For 13 point defects in crystals that contain nickel, maximum atomic spin moment and density of states near the Fermi level were calculated with PBE using Quantum ESPRESSO. The results are given below.

```json
[
  {"crystal": "Ni7Pt", "crystal structure": "Fm-3m", "defect": "14.3% Au", "max. spin moment of an atom (μB)": 0.65, "DOS within 0.4 eV of the Fermi level (states/eV per atom)": 1.50},
  {"crystal": "MnNi3", "crystal structure": "Cu3Au type", "defect": "Cr-doped, cell of 32 atoms", "max. spin moment of an atom (μB)": 3.24, "DOS within 0.4 eV of the Fermi level (states/eV per atom)": 1.06},
  {"crystal": "Ni3Sn", "crystal structure": "P6_3/mmc", "defect": "Sn vacancy, cell of 23 atoms", "max. spin moment of an atom (μB)": 0.11, "DOS within 0.4 eV of the Fermi level (states/eV per atom)": 1.03},
  {"crystal": "CoNiCu2", "crystal structure": "Cm", "defect": "Ir-doped, cell of 24 atoms", "max. spin moment of an atom (μB)": 1.82, "DOS within 0.4 eV of the Fermi level (states/eV per atom)": 0.99},
  {"crystal": "VNiSi", "crystal structure": "P-62m", "defect": "11.1% Sb", "max. spin moment of an atom (μB)": 0.84, "DOS within 0.4 eV of the Fermi level (states/eV per atom)": 0.95},
  {"crystal": "Fe4Co3Ni", "crystal structure": "P4/mmm", "defect": "8.33% Cu", "max. spin moment of an atom (μB)": 2.82, "DOS within 0.4 eV of the Fermi level (states/eV per atom)": 0.89},
  {"crystal": "GaNi3", "crystal structure": "Cu3Au type", "defect": "Bi-doped, cell of 32 atoms", "max. spin moment of an atom (μB)": 0.29, "DOS within 0.4 eV of the Fermi level (states/eV per atom)": 0.88},
  {"crystal": "Fe2Co3Ni3", "crystal structure": "P-4m2", "defect": "8.33% Pd", "max. spin moment of an atom (μB)": 2.85, "DOS within 0.4 eV of the Fermi level (states/eV per atom)": 0.86},
  {"crystal": "FeNiPt2", "crystal structure": "P4/mmm", "defect": "12.5% Mn", "max. spin moment of an atom (μB)": 3.71, "DOS within 0.4 eV of the Fermi level (states/eV per atom)": 0.85},
  {"crystal": "FeNi3", "crystal structure": "Cu3Au type", "defect": "25% Zn", "max. spin moment of an atom (μB)": 2.90, "DOS within 0.4 eV of the Fermi level (states/eV per atom)": 0.83},
  {"crystal": "Fe2Ni", "crystal structure": "I4/mmm", "defect": "11.1% Zn", "max. spin moment of an atom (μB)": 2.61, "DOS within 0.4 eV of the Fermi level (states/eV per atom)": 0.80},
  {"crystal": "Fe2NiPt", "crystal structure": "Cmmm", "defect": "12.5% Co", "max. spin moment of an atom (μB)": 2.84, "DOS within 0.4 eV of the Fermi level (states/eV per atom)": 0.78},
  {"crystal": "Al2CoNi", "crystal structure": "P4/mmm", "defect": "H interstitial, cell of 33 atoms", "max. spin moment of an atom (μB)": 0.47, "DOS within 0.4 eV of the Fermi level (states/eV per atom)": 0.50}
]
```

The largest value of density of states near the Fermi level is found for Ni7Pt with 14.3% Au, the smallest for the H interstitial in Al2CoNi. The two values are 1.50 states/eV per atom and 0.50 states/eV per atom. Sorting the entries by density of states near the Fermi level does not produce any recognizable order in maximum atomic spin moment. The density of states near the Fermi level is almost equal for Fe4Co3Ni with 8.33% Cu (0.89 states/eV per atom) and Bi-doped GaNi3 (0.88 states/eV per atom). The maximum atomic spin moment, however, differs clearly: 2.82 μB against 0.29 μB.